Table 1 lists the minimum direct gaps of 10 crystals of four elements, calculated at the PBE+D3(BJ) level with VASP 6.6.1. Structural relaxation had been carried out beforehand with r2SCAN. The column of mean atomic masses follows from the composition alone and required no calculation.

| crystal | structure | mean atomic mass (u) | minimum direct gap (eV) |
|---|---|---|---|
| Zn2BeTeS2 | Imm2 | 55.2 | 1.5 |
| SiGeSnN4 | P2_1/m | 39.4 | 1.9 |
| AlInSbP | R3m | 73.6 | 0.2 |
| Zn4SiGe3N8 | P1 | 38.7 | 2.1 |
| AlIn2BP4 | Cm | 48.9 | 0.3 |
| Al5SbAs3P | R3m | 51.2 | 0.7 |
| AlGa2Sb2As | Imm2 | 80.8 | 0.2 |
| AlGaInAs3 | P3m1 | 72.7 | 0.2 |
| LaLuAl2O6 | P-3m1 | 46.4 | 3.7 |
| Na2La2Si3O10 | I4/mmm | 33.4 | 3.6 |

Of the crystals in the table, 3 contain indium. Their mean minimum direct gap is 0.2 eV, whereas that of the others is 2.0 eV. Across the table, mean atomic mass and minimum direct gap broadly move in opposite directions. For Zn2BeTeS2 and AlIn2BP4, the trend does not hold: the mean atomic mass is 55.2 u for Zn2BeTeS2 and 48.9 u for AlIn2BP4, whereas the minimum direct gap is 1.5 eV and 0.3 eV, respectively, so the minimum direct gap of Zn2BeTeS2 is larger.